**Computed volume per atom and density across crystals that contain palladium**

We ran PBE calculations in VASP for 9 crystals that contain palladium, and the table shows the resulting volume per atom and density. Unlike the other columns, the mean atomic mass is worked out from the formula alone.

| crystal | structure | mean atomic mass (u) | volume per atom (Å³) | density (g/cm³) |
|---|---|---|---|---|
| K3Pd | P6_3/mmc | 55.93 | 41.68 | 2.2 |
| K3Pd | Fm-3m | 55.93 | 38.78 | 2.4 |
| PdCl4 | Pnnm | 49.64 | 27.54 | 3.0 |
| Na2Pd2O3 | P-3m1 | 43.83 | 16.93 | 4.3 |
| Ga2PdS2 | P4mm | 62.00 | 21.21 | 4.9 |
| PdSn2S4 | I4/mmm | 67.44 | 22.06 | 5.1 |
| PdSiC | P4/nmm | 48.84 | 12.28 | 6.6 |
| PdTe5 | F-43m | 124.07 | 28.86 | 7.1 |
| PdW2Si5 | P1 | 76.82 | 14.09 | 9.1 |

There is a general trend in the table for the density to be lower where the volume per atom is larger. One exception is PdTe5. Its volume per atom is larger than that of Na2Pd2O3 (28.86 Å³ against 16.93 Å³), yet its density is higher (7.1 g/cm³ against 4.3 g/cm³).

The atoms in PdTe5 weigh 124.07 u on average and those in Na2Pd2O3 weigh 43.83 u. That difference is what makes PdTe5 denser, even with its larger volume per atom. The volume per atom spans from 12.28 Å³ for PdSiC up to 41.68 Å³ for K3Pd (P6_3/mmc).